The table lists the band gaps of 14 crystals that contain arsenic, calculated with HSE06@PBE in GPAW. The geometries come from a prior relaxation with PBEsol. Unlike the calculated columns, the mean atomic mass comes from the formula.

```
crystal             mean atomic mass (u)  band gap (eV)
AlAs (wurtzite)                     51.0            2.4
AlB5As2P4 (Cm)                      29.6            1.4
Al3Ga3As2N4 (Cm)                    41.3            2.7
Ga3As2P (Pmn2_1)                    65.0            1.7
B3BiSbAs (P3m1)                     73.0            1.0
PbAs2O6 (P-31m)                     50.3            3.4
Al2GaInSbAs3 (P1)                   73.1            1.3
Al2GaInAs3P (Pm)                    61.8            1.8
AlGa3SbAsP2 (Aem2)                  61.8            1.1
GaIn3As2P2 (Amm2)                   78.2            0.8
AlGa6InAs2P6 (P1)                   56.0            2.1
Al4AsP3 (Cm)                        34.5            2.2
AlTlAsP (R3m)                       84.3            0.8
Ga5SbAs2P2 (Cm)                     68.2            1.3
```

For the 4 crystals that contain antimony, the mean band gap comes to 1.2 eV. The other crystals average 1.9 eV. Crystals with a higher mean atomic mass tend to have a smaller band gap. The trend does not hold for AlAs and AlB5As2P4, among others: AlAs has the higher mean atomic mass of the two (51.0 u against 29.6 u) but a larger band gap (2.4 eV against 1.4 eV). The same kind of exception is seen for PbAs2O6 relative to Al4AsP3. The mean atomic mass of PbAs2O6 is higher at 50.3 u versus 34.5 u, yet its band gap of 3.4 eV is larger than the 2.2 eV found for Al4AsP3. Calculations of this kind do not show whether all of these crystals can be made. Some of them exist only on paper.